Crystals that contain carbon: calculated density and mean nearest-neighbour distance

The density and mean nearest-neighbour distance of 12 crystals that contain carbon are tabulated below. I obtained them from calculations with MACE-MPA-0+D3(BJ), carried out in MACE. Mean atomic mass is fixed by the formula, so it is not a result of these calculations. I cannot judge from these calculations whether each of these crystals can be made. Some exist only as calculated structures on paper.

| crystal | structure | density (g/cm³) | mean atomic mass (u) | mean nearest-neighbour distance (Å) |
|---|---|---|---|---|
| HfC | zinc blende | 10.09 | 95.25 | 2.167 |
| BaGeCO | P3m1 | 5.54 | 59.49 | 2.117 |
| LaCO | C2/m | 5.37 | 55.64 | 2.018 |
| ZrSiC2 | R3m | 4.54 | 35.83 | 1.976 |
| VGaC2 | P3m1 | 5.12 | 36.17 | 1.909 |
| SrC2 | C2/c | 3.28 | 37.21 | 1.751 |
| Se2C | R-3c | 3.29 | 56.65 | 1.697 |
| SiC7 | P3m1 | 3.45 | 14.02 | 1.562 |
| NaCNO | R3m | 1.89 | 16.25 | 1.515 |
| SiGeCO6 | P2 | 3.12 | 23.19 | 1.504 |
| Si2CN4 | Aea2 | 2.20 | 17.74 | 1.495 |
| H4SeCN2 | P-42_1m | 1.91 | 15.38 | 1.174 |

No crystal in the table exceeds HfC in mean nearest-neighbour distance (2.167 Å), and none falls below H4SeCN2 (1.174 Å). The data show a positive link between mean nearest-neighbour distance and density, although some crystals may not follow it. An example against the trend: SrC2 has a larger mean nearest-neighbour distance than SiC7, 1.751 Å compared with 1.562 Å, and still a lower density, 3.28 g/cm³ compared with 3.45 g/cm³.